A table of minimum direct gap and effective electron mass for crystals of four elements

Every value in the table below is a calculated one: VASP 6.6.1 was used with PW91 to obtain the minimum direct gap and effective electron mass of 14 crystals of four elements. Before these calculations, the structures had been relaxed with another method, PBE.

```
crystal,structure,minimum direct gap (eV),electron mass (mₑ)
Li2TaAsO6,R3,3.15,0.72
Ba2ZrTiO6,P4/mmm,2.27,0.63
LuYSc2O6,P4/mmm,2.50,0.54
LuYGa2O6,P4/mmm,3.01,0.50
NaCa2Ta3O10,P4/mmm,2.58,0.43
Tl12Br8NF,P4/m,1.04,0.37
CsInSO,Pmm2,0.50,0.29
Zn4SiGeO8,I-4,2.34,0.29
CaSn2PbO6,P4/mmm,2.16,0.23
MgPb4Te2Se3,R3m,0.65,0.21
SrCaSn2O6,P4/mmm,2.12,0.19
GePb4Te2Se3,Cm,0.47,0.18
BaCaSn2O6,P4/mmm,1.67,0.17
Al2GaInSb4,P-4m2,0.30,0.03
```

Crystals with a larger effective electron mass tend to have a larger minimum direct gap as well, although the trend is not strict. CsInSO and SrCaSn2O6 are an example that does not fit. Although the effective electron mass of CsInSO is larger (0.29 mₑ, versus 0.19 mₑ for SrCaSn2O6), its minimum direct gap is smaller (0.50 eV, versus 2.12 eV). If we separate out the 10 crystals that contain oxygen, their minimum direct gap averages 2.23 eV, against 0.61 eV for the others. The minimum direct gap ranges from 0.30 eV for Al2GaInSb4 up to 3.15 eV for Li2TaAsO6.